This table collects the calculated band gap and ionisation energy of 14 films with (001) faces that contain germanium. All values come from PBEsol calculations carried out in Quantum ESPRESSO.

\begin{tabular}{lrrrr}
\hline
crystal & crystal structure & film & band gap (eV) & ionisation energy (eV) \\
\hline
Co2GeSeS2(001) & P2\_1 & 11.1 Å & 0.178 & 5.13 \\
ZrGeSeO3(001) & – & 10 Å, Se at the surface & 0.300 & 4.85 \\
SiGe(001) & C2/m & 20.1 Å, H-capped & 0.676 & 4.56 \\
GeO2(001) & rutile & 4.3 Å & 0.688 & 6.91 \\
Ge(001) & diamond & 12.8 Å, H-capped & 0.868 & 4.55 \\
GeSnO4(001) & P2\_1/c & 5.1 Å & 1.101 & 7.41 \\
ZrGeSO3(001) & – & 10 Å, S at the surface & 1.107 & 6.02 \\
MgGeO3(001) & C2/c & 7.6 Å & 1.785 & 6.63 \\
Si3GeO8(001) & Immm & 9.1 Å & 2.206 & 7.50 \\
SiGeN2O(001) & P2\_1 & 4.8 Å & 2.504 & 6.57 \\
Ti2GeO6(001) & C2 & 11.9 Å & 3.459 & 7.07 \\
ZrGeO4(001) & I4\_1/a & 13.2 Å & 3.906 & 7.56 \\
SiGeO4(001) & P2\_1/c & 4.7 Å & 4.278 & 8.22 \\
SrGeF6(001) & Fm-3m & 12.6 Å & 5.815 & 8.82 \\
\hline
\end{tabular}

On the whole, a higher ionisation energy goes with a larger band gap. Compare GeSnO4(001) with SiGeN2O(001): the ionisation energy is 7.41 eV for GeSnO4(001) and 6.57 eV for SiGeN2O(001), so higher for GeSnO4(001), whereas the band gap of GeSnO4(001), 1.101 eV, is smaller than that of SiGeN2O(001), 2.504 eV. The values of ionisation energy span the interval between Ge(001), with 4.55 eV, and SrGeF6(001), with 8.82 eV.